## Density and formation energy of crystals of space group P6_3mc that contain nitrogen from calculation

The density and formation energy in this table belong to 6 crystals of space group P6_3mc that contain nitrogen and result from calculations with PBE in the unnamed code.

| crystal | density (g/cm³) | formation energy (eV/atom) |
|---|---|---|
| ScGa2N3 | 4.93 | -0.79 |
| AlB3N4 | 3.39 | -0.99 |
| AlGa2N3 | 5.07 | -0.75 |
| Ga2InN3 | 6.23 | -0.19 |
| AlIn2N3 | 5.82 | -0.27 |
| Ti2AlN3 | 3.89 | -1.27 |

In general, a higher formation energy goes with a higher density in this table. Compare AlB3N4 and Ti2AlN3: the formation energy is -0.99 eV/atom for AlB3N4 and -1.27 eV/atom for Ti2AlN3, while the density is 3.39 g/cm³ and 3.89 g/cm³. So AlB3N4 has the higher formation energy but a lower density. The formation energy ranges from -1.27 eV/atom for Ti2AlN3 up to -0.19 eV/atom for Ga2InN3.